Crystals of space group P3m1 that contain carbon: net spin moment per atom and lattice parameter a

We calculated the net spin moment per atom and lattice parameter a of 6 crystals of space group P3m1 that contain carbon. The method was LDA, and the program was VASP. The mean atomic mass in the table comes from the formula alone. No calculation was needed for it.

| crystal | net moment per atom (μB) | mean atomic mass (u) | a (Å) |
|---|---|---|---|
| Zr2Cr2SiC3 | 0.145 | 44 | 3.1286 |
| VSnPbC | 0.338 | 97 | 3.4278 |
| EuSiCO | 1.532 | 52 | 3.6315 |
| TaNbCrC3 | 0.215 | 60 | 3.0899 |
| Nb2Cr2SiC3 | 0.122 | 44 | 3.0114 |
| Ti2Cr2SiC3 | 0.016 | 33 | 2.9330 |

The lattice parameter a of EuSiCO is the largest in this set, at 3.6315 Å. At the other end, Ti2Cr2SiC3 has a lattice parameter a of 2.9330 Å. Crystals with a larger net spin moment per atom tend to have a larger lattice parameter a. The trend is not strict. TaNbCrC3 and Zr2Cr2SiC3 run against this trend. TaNbCrC3 has the larger net spin moment per atom (0.215 μB against 0.145 μB). Yet its lattice parameter a is smaller, at 3.0899 Å against 3.1286 Å.